**Young's modulus, formation energy and bulk modulus of crystals that contain platinum**

For 8 crystals that contain platinum, we calculated the Young's modulus, formation energy and bulk modulus with SevenNet-0+D3(BJ), using SevenNet. The results are collected in the table below.

```json
[
  {"crystal": "CsRbPtI6", "structure": "F-43m", "Young's modulus (GPa)": 11, "formation energy (eV/atom)": -1.133, "bulk modulus (GPa)": 13.11},
  {"crystal": "LaGd3Pt4Bi4", "structure": "P-43m", "Young's modulus (GPa)": 71, "formation energy (eV/atom)": -1.021, "bulk modulus (GPa)": 90.43},
  {"crystal": "La3GdPt4Bi4", "structure": "P-43m", "Young's modulus (GPa)": 72, "formation energy (eV/atom)": -1.019, "bulk modulus (GPa)": 85.77},
  {"crystal": "HfPtS4", "structure": "P2/m", "Young's modulus (GPa)": 44, "formation energy (eV/atom)": -0.999, "bulk modulus (GPa)": 53.81},
  {"crystal": "HfPtSe4", "structure": "P2/m", "Young's modulus (GPa)": 37, "formation energy (eV/atom)": -0.814, "bulk modulus (GPa)": 52.17},
  {"crystal": "ZrPtSe4", "structure": "P2/m", "Young's modulus (GPa)": 40, "formation energy (eV/atom)": -0.807, "bulk modulus (GPa)": 60.51},
  {"crystal": "PtSn2S6", "structure": "C2/m", "Young's modulus (GPa)": 41, "formation energy (eV/atom)": -0.494, "bulk modulus (GPa)": 33.67},
  {"crystal": "PtSnSe2S2", "structure": "C2/m", "Young's modulus (GPa)": 33, "formation energy (eV/atom)": -0.392, "bulk modulus (GPa)": 34.59}
]
```

The values of the formation energy span a range between CsRbPtI6, at -1.133 eV/atom, and PtSnSe2S2, at -0.392 eV/atom. No systematic connection between the bulk modulus and the formation energy is apparent in these results. A mean formation energy of -0.628 eV/atom is found for the 3 crystals that contain sulfur, compared with -0.959 eV/atom for the rest.

These results do not indicate whether the crystals can all be made. Some of them have so far existed only on paper.